# Static permittivity, birefringence, effective electron mass and electronic permittivity across crystals that contain nitrogen

The table lists static permittivity, birefringence, effective electron mass and electronic permittivity for 6 crystals that contain nitrogen. All values were calculated with PBE in VASP 6.6.1.

| crystal | static relative permittivity | birefringence, extraordinary less ordinary index | electron mass (mₑ) | electronic relative permittivity |
|---|---|---|---|---|
| SiGe5N8 (F-43m) | 16 | 0.000 | 0.386 | 6.69 |
| ScAl3N4 (Pm-3m) | 39 | 0.000 | 0.400 | 6.63 |
| AlN (NiAs type) | 19 | 0.041 | 0.436 | 5.33 |
| MgSc2N2F2 (F-43m) | 11 | 0.000 | 0.472 | 4.18 |
| BaNa2MgN2O8 (P-3) | 12 | −0.007 | 0.701 | 2.95 |
| NaNO3 (R-3c) | 6 | −0.225 | 2.453 | 2.21 |

Rank the crystals by effective electron mass, then by electronic permittivity. One ranking is the exact reverse of the other. No crystal in the table exceeds NaNO3 in effective electron mass, at 2.453 mₑ. None falls below SiGe5N8, at 0.386 mₑ.